## Shear modulus and transverse speed of sound calculated for crystals of space group R-3m

Calculations with r2SCAN in the unnamed code give the shear modulus and transverse speed of sound of the 12 crystals of space group R-3m listed in the table below.

```
crystal	shear modulus (GPa)	transverse speed of sound (km/s)
LiBiTe2	18.96	1.70
Gd2C	27.00	1.88
SrNiF6	29.56	2.57
Y2C	30.42	2.59
ScAuO2	44.33	2.32
HfZn3Ga3	51.73	2.57
Mg2Ni3N	53.45	3.05
HfNbSi2	61.30	2.84
SiGe	62.67	4.00
Y3AlN4	94.41	4.12
LiCoO2	102.33	4.47
Ti2CO	145.77	5.32
```

The transverse speed of sound tends to follow the shear modulus. Crystals whose shear modulus is higher mostly show a higher transverse speed of sound, though not in every case. Compare ScAuO2 with SrNiF6. The shear modulus is 44.33 GPa for ScAuO2 and 29.56 GPa for SrNiF6, so that of ScAuO2 is higher. Even so, the transverse speed of sound of ScAuO2, 2.32 km/s, is lower than that of SrNiF6, 2.57 km/s. Averaged over the 3 crystals that contain oxygen, the shear modulus comes to 97.48 GPa, compared with 47.72 GPa for the rest.